# Calculated work function and mean nearest-neighbour distance for films with (11-20) faces

The table lists work function and mean nearest-neighbour distance for 9 films with (11-20) faces, calculated with PBE in VASP.

```
crystal        crystal structure                    film  work function (eV)  mean nearest-neighbour distance (Å)
WN(11-20)                WC type                   8.6 Å                 4.5                               2.1405
CoNi2(11-20)                   –  8 Å, Co at the surface                 4.3                               2.3848
Al3Ni(11-20)                R-3m                   5.7 Å                 4.3                               2.4806
Bi(11-20)                   R-3m                   4.6 Å                 4.0                               3.0729
TiNbN2(11-20)              P-6m2                   4.4 Å                 3.8                               2.0456
PdBi(11-20)            NiAs type                   4.3 Å                 3.7                               2.7133
EuGe2(11-20)              P6/mmm                   8.8 Å                 3.6                               2.7561
Ti(11-20)                    hcp                  10.3 Å                 3.2                               2.7722
Lu(11-20)                    hcp                  10.5 Å                 3.1                               3.3397
```

Work function and mean nearest-neighbour distance tend to move in opposite directions in this table. Compare Al3Ni(11-20) (work function 4.3 eV, mean nearest-neighbour distance 2.4806 Å) with TiNbN2(11-20) (work function 3.8 eV, mean nearest-neighbour distance 2.0456 Å). Here the crystal with the larger work function has the larger mean nearest-neighbour distance.

Bi(11-20) and PdBi(11-20) also run counter to the tendency. Of the two, Bi(11-20) has the larger work function (4.0 eV versus 3.7 eV), while its mean nearest-neighbour distance is larger (3.0729 Å versus 2.7133 Å). The largest work function in the table belongs to WN(11-20) (4.5 eV), the smallest to Lu(11-20) (3.1 eV).